For 11 crystals with the half-Heusler structure, the minimum optical phonon frequency and isotopically pure lattice thermal conductivity at 300 K were calculated with PET-OMat-S, using UPET 0.3.1, and the results are collected in the following table.

| crystal | min. optical phonon at Γ (cm⁻¹) | lattice thermal conductivity at 300 K, single isotopes (W/(m K)) |
|---|---|---|
| YPtSb | 122.25 | 4 |
| YNiBi | 143.01 | 7 |
| LuPdSb | 133.67 | 7 |
| LiZnP | 224.24 | 8 |
| LuNiSb | 155.32 | 11 |
| ScPtSb | 146.07 | 11 |
| ZrCoAs | 209.97 | 19 |
| ZrCoSb | 198.80 | 22 |
| TiPtGe | 189.66 | 22 |
| HfPtSi | 178.18 | 23 |
| HfNiSi | 241.59 | 32 |

On the whole, a higher isotopically pure lattice thermal conductivity at 300 K is accompanied by a higher minimum optical phonon frequency, though some exceptions occur. If HfPtSi is compared with LiZnP, the tendency is seen to be reversed. The isotopically pure lattice thermal conductivity at 300 K of HfPtSi (23 W/(m K)) is higher than that of LiZnP (8 W/(m K)), whereas its minimum optical phonon frequency (178.18 cm⁻¹) is lower than that of LiZnP (224.24 cm⁻¹).